Silver vacancies: defect formation energy, outward shift of the neighbours and maximum shift of a host atom

Calculated defect formation energy, outward shift of the neighbours and maximum shift of a host atom are given for 7 silver vacancies. The calculations used PET-OMat-S and were run in UPET.

| crystal | crystal structure | defect | defect formation energy (eV) | mean outward shift of neighbours (Å) | max. shift of a host atom (Å) |
|---|---|---|---|---|---|
| Mg2CuAgSb2 | R3m | Ag vacancy, cell of 23 atoms | 0.056 | -0.198 | 0.36 |
| CuAgO | Cmme | Ag vacancy, cell of 23 atoms | 0.308 | -0.151 | 0.15 |
| MgAg2 | Cmcm | Ag vacancy, cell of 35 atoms | 0.569 | -0.033 | 0.13 |
| NaAg2 | cubic Laves | Ag vacancy, cell of 23 atoms | 0.702 | -0.013 | 0.02 |
| Li2AgSn | F-43m | Ag vacancy, cell of 31 atoms | 1.002 | -0.094 | 0.12 |
| Zr2Ag | I4/mmm | Ag vacancy, cell of 26 atoms | 1.366 | -0.003 | 0.04 |
| Ti6AgAu | Fm-3m | Ag vacancy, cell of 31 atoms | 2.106 | -0.029 | 0.03 |

Crystals with a larger maximum shift of a host atom tend to have a smaller outward shift of the neighbours, though not in every case. The Ag vacancy in MgAg2 and the Ag vacancy in Li2AgSn do not follow this tendency. The Ag vacancy in MgAg2 has the larger maximum shift of a host atom (0.13 Å against 0.12 Å), but its outward shift of the neighbours (-0.033 Å) is larger than that of the Ag vacancy in Li2AgSn (-0.094 Å). In this table the outward shift of the neighbours is largest for the Ag vacancy in Zr2Ag and smallest for the Ag vacancy in Mg2CuAgSb2, with values of -0.003 Å and -0.198 Å.